### Table of bulk modulus, Young's modulus and density for crystals of space group Im-3m

The following table contains calculated values: the bulk modulus, Young's modulus and density of 14 crystals of space group Im-3m, obtained with PET-OMat-S in UPET.

| crystal | bulk modulus (GPa) | Young's modulus (GPa) | density (g/cm³) |
|---|---|---|---|
| Al3FeCo4 | 176 | 253.3 | 6.7 |
| AlFe3Co4 | 177 | 227.2 | 7.7 |
| AlGa3Co4 | 173 | 179.7 | 8.3 |
| Al4CoNi3 | 159 | 179.1 | 6.0 |
| Ti4FeCo3 | 158 | 172.1 | 6.7 |
| Hf3VCo4 | 148 | 161.7 | 11.4 |
| Al3InNi4 | 148 | 160.6 | 6.9 |
| Fe4Co3Ni | 167 | 120.6 | 8.3 |
| Fe4Co3Pt | 162 | 120.4 | 10.0 |
| Ga4Fe | 88 | 115.4 | 6.4 |
| Fe4Co3Pd | 170 | 97.6 | 8.6 |
| Co4SiGe3 | 159 | 69.9 | 8.3 |
| AgSe3 | 72 | 44.9 | 6.7 |
| NaLi7 | 12 | 11.2 | 0.7 |

Of the crystals listed, Al3FeCo4 has the highest Young's modulus, 253.3 GPa, and NaLi7 the lowest, 11.2 GPa. As the Young's modulus increases, the bulk modulus mostly increases too. An exception is Ti4FeCo3. Its Young's modulus of 172.1 GPa exceeds the 97.6 GPa of Fe4Co3Pd, but its bulk modulus, 158 GPa, is lower than that of Fe4Co3Pd, 170 GPa. Likewise, Hf3VCo4 has a higher Young's modulus than Fe4Co3Pt, 161.7 GPa as opposed to 120.4 GPa, but its bulk modulus of 148 GPa is lower than that of Fe4Co3Pt, which is 162 GPa. The Young's modulus does not change in one direction along the series Fe4Co3Ni 120.6 GPa, Fe4Co3Pd 97.6 GPa, Fe4Co3Pt 120.4 GPa, although only one element is replaced by the next one down its group.